We calculated the mean nearest-neighbour distance and surface energy for 7 films that contain antimony and collected the results in the table below. The method was PET-OMAD-S, and the program was UPET.

```
crystal            crystal structure    film  mean nearest-neighbour distance (Å)  surface energy (J/m²)
Ga2SbP(11-20)                    R3m   4.1 Å                                2.379                   0.48
RuSbS(001)                    P2_1/c   5.7 Å                                2.380                   0.97
Al2GaInSb2P2(010)                 Cm   6.2 Å                                2.453                   0.55
Ga3SbAs2(11-20)                 P3m1   6.2 Å                                2.478                   0.57
GaInSbAs(11-20)                 P3m1   6.5 Å                                2.554                   0.36
ReSb4(010)                       P-1   6.5 Å                                2.616                   0.52
AlSb(110)                zinc blende  17.6 Å                                2.655                   0.61
```

In this set of crystals, the surface energy told us little about the mean nearest-neighbour distance. We saw no clear pattern between them. The mean nearest-neighbour distance was largest for AlSb(110) at 2.655 Å and smallest for Ga2SbP(11-20) at 2.379 Å.